Calculated lattice parameter a and Poisson's ratio of crystals of space group P-6m2 that contain sulfur

Here are 13 crystals of space group P-6m2 that contain sulfur with their lattice parameter a and Poisson's ratio, all calculated with rVV10 in the unnamed plane-wave code.

| crystal | a (Å) | Poisson's ratio |
|---|---|---|
| W3MoS8 | 3.2140 | 0.2352 |
| WMoS4 | 3.2143 | 0.2377 |
| WMo3S8 | 3.2149 | 0.2404 |
| NbWMo2S8 | 3.2540 | 0.2608 |
| NbReMo2S8 | 3.2758 | 0.2889 |
| WMoSe2S2 | 3.2792 | 0.2368 |
| TaWS4 | 3.2886 | 0.2687 |
| TaMoS4 | 3.2915 | 0.2757 |
| NbMoS4 | 3.2950 | 0.2822 |
| TaNbS4 | 3.3681 | 0.2560 |
| HfMoS4 | 3.3919 | 0.3010 |
| GaInSeS | 3.8766 | 0.2796 |
| GaTlSeS | 3.9265 | 0.2982 |

The Poisson's ratio and the lattice parameter a mostly go together. A higher Poisson's ratio usually comes with a larger lattice parameter a. Compare NbReMo2S8 with TaNbS4. The Poisson's ratio is 0.2889 for NbReMo2S8 and 0.2560 for TaNbS4. The lattice parameter a is 3.2758 Å and 3.3681 Å. So NbReMo2S8 has the higher Poisson's ratio and yet the smaller lattice parameter a.